The volume per atom and maximum zone-centre phonon frequency without LO shift shown here were obtained from MACE-MPA-0 calculations in MACE for 11 crystals of four elements.

```json
[
  {"crystal": "Y3Al2GaO9", "structure": "P-3m1", "volume per atom (Å³)": 10.61, "max. phonon at Γ, no LO shift (cm⁻¹)": 850.40},
  {"crystal": "Ti2MnZnO6", "structure": "R3", "volume per atom (Å³)": 11.07, "max. phonon at Γ, no LO shift (cm⁻¹)": 670.58},
  {"crystal": "HgSnH2O4", "structure": "Pmc2_1", "volume per atom (Å³)": 11.52, "max. phonon at Γ, no LO shift (cm⁻¹)": 2866.88},
  {"crystal": "Lu3GeN3O2", "structure": "Fmm2", "volume per atom (Å³)": 11.97, "max. phonon at Γ, no LO shift (cm⁻¹)": 889.57},
  {"crystal": "YSc4In3N8", "structure": "Pm", "volume per atom (Å³)": 12.44, "max. phonon at Γ, no LO shift (cm⁻¹)": 588.39},
  {"crystal": "NaNb2AgO6", "structure": "R3", "volume per atom (Å³)": 12.72, "max. phonon at Γ, no LO shift (cm⁻¹)": 856.04},
  {"crystal": "ZrHfCd2O6", "structure": "P4/mmm", "volume per atom (Å³)": 14.01, "max. phonon at Γ, no LO shift (cm⁻¹)": 767.20},
  {"crystal": "Ca2ZrSnO6", "structure": "Pmm2", "volume per atom (Å³)": 14.34, "max. phonon at Γ, no LO shift (cm⁻¹)": 734.90},
  {"crystal": "SrCaPb2S6", "structure": "I-42m", "volume per atom (Å³)": 28.13, "max. phonon at Γ, no LO shift (cm⁻¹)": 499.44},
  {"crystal": "Al3In2Sb4As", "structure": "R3m", "volume per atom (Å³)": 30.86, "max. phonon at Γ, no LO shift (cm⁻¹)": 292.79},
  {"crystal": "Cd5PbTe5Se", "structure": "P3m1", "volume per atom (Å³)": 37.62, "max. phonon at Γ, no LO shift (cm⁻¹)": 157.05}
]
```

The maximum zone-centre phonon frequency without LO shift ranged from 157.05 cm⁻¹ for Cd5PbTe5Se to 2866.88 cm⁻¹ for HgSnH2O4. When the crystals were compared, those with a larger volume per atom mostly had a lower maximum zone-centre phonon frequency without LO shift. NaNb2AgO6 and Ti2MnZnO6 went against this. With 12.72 Å³, NaNb2AgO6 had a larger volume per atom than Ti2MnZnO6, which had 11.07 Å³. Even so, the maximum zone-centre phonon frequency without LO shift of NaNb2AgO6, 856.04 cm⁻¹, was higher than that of Ti2MnZnO6, 670.58 cm⁻¹.